### Calculated gap between filled and empty levels, substitution energy and change in volume per atom, point defects in crystals that contain oxygen

For 10 point defects in crystals that contain oxygen I ran r2SCAN calculations in the unnamed code. The table gives the resulting gap between filled and empty levels, substitution energy and change in volume per atom.

```
crystal	crystal structure	defect	gap between filled and empty levels (eV)	substitution energy (eV)	change in volume (%)
BeO	P4_2/mnm	Br-doped, cell of 64 atoms	0.00	12.2	4.78
SiO2	P3_221	Pb-doped, cell of 27 atoms	3.07	7.8	5.10
Ta2O5	C2/c	Sb-doped, cell of 28 atoms	3.49	5.7	-0.42
ScNbO4	P2/c	Ca-doped, cell of 24 atoms	0.00	4.2	3.19
Ba2LaRuO6	R-3	N-doped, cell of 30 atoms	0.38	4.2	0.49
BiFeO3	R3c	Ag-doped, cell of 30 atoms	0.57	3.7	-3.36
LaAlO3	R-3c	Ga-doped, cell of 40 atoms	4.50	3.4	1.05
InCuO2	R-3m	Se-doped, cell of 28 atoms	0.69	3.3	4.90
LiAlO2	P4_12_12	Ga-doped, cell of 32 atoms	5.24	3.1	0.90
MgZn2O3	I-4m2	Al-doped, −2.4% biaxial strain in the (001) plane, cell of 30 atoms	0.00	-0.2	-0.05
```

I find no clear relation between the gap between filled and empty levels and the substitution energy in this table. The energies assume neutral defects. Atoms added or removed come from or go to the pure elements.